A survey of crystals that contain iodine by calculated maximum atomic spin moment, degree of spin polarisation near the Fermi level and density of states near the Fermi level

For 8 crystals that contain iodine, the maximum atomic spin moment, degree of spin polarisation near the Fermi level and density of states near the Fermi level listed here were calculated with r2SCAN+rVV10, using VASP 6.6.1. The structures used here had been relaxed beforehand with rev-vdW-DF2. Mean atomic masses are taken from the formula rather than from the calculations.

```
crystal,structure,max. spin moment of an atom (μB),mean atomic mass (u),degree of spin polarisation (%),DOS within 0.2 eV of the Fermi level (states/eV per atom)
Cr2BiIBr2,Pmm2,3.7,100,84.6,0.381
Co2SeI2O,Pmm2,1.7,78,12.3,0.890
CrCuIN,R3m,3.3,64,72.4,0.457
Cr2SbIBr2,Pmm2,3.7,85,80.0,0.342
Cr2AsIBr2,Pmm2,3.4,78,94.2,0.266
FeCuI4,Cm,3.5,104,77.2,0.703
Cr2SeI2O,Pmm2,3.2,75,90.3,0.299
Cr2PIBr2,Pmm2,3.4,70,100.0,0.263
```

The degree of spin polarisation near the Fermi level ranges from 12.3 % for Co2SeI2O to 100.0 % for Cr2PIBr2. Crystals with a higher degree of spin polarisation near the Fermi level mostly have a lower density of states near the Fermi level. Against this tendency, Cr2BiIBr2 has a higher degree of spin polarisation near the Fermi level than Cr2SbIBr2 (84.6 % against 80.0 %) but a higher density of states near the Fermi level (0.381 states/eV per atom against 0.342 states/eV per atom). Splitting the table, the 4 crystals that contain bromine average 89.7 % in degree of spin polarisation near the Fermi level, and the rest 63.1 %.